### Table of band gaps for crystals that contain lead

This log entry collects the band gaps of 9 crystals that contain lead, calculated at the HSE06@PBE level in GPAW 26.7.0. Before these calculations, all crystal structures had been relaxed with PBE. The mean atomic mass follows from the formula alone and is not an output of the runs.

```
crystal,structure,mean atomic mass (u),band gap (eV)
SnPb3Te4,P4/mmm,156,0.683
Pb2TeSe,P3m1,155,1.474
CsPbI3,I4/mcm,144,2.049
Pb4Se3S,Pm-3m,137,0.684
MgSnPb3Te2Se3,Cm,126,0.769
BaHf2PbO6,P4/mmm,80,4.698
Cs2SrPbCl6,P4/mmm,77,3.477
PbSb2O6,R-3m,61,3.457
Cd2PbF6,I4/mmm,61,4.027
```

As a rule, though with exceptions, the band gap is smaller in crystals whose mean atomic mass is higher. Not every pair follows the tendency. The mean atomic mass of BaHf2PbO6 is higher than that of PbSb2O6 (80 u versus 61 u), while its band gap of 4.698 eV is larger than the 3.457 eV of PbSb2O6. Range of band gap: from 0.683 eV for SnPb3Te4 up to 4.698 eV for BaHf2PbO6.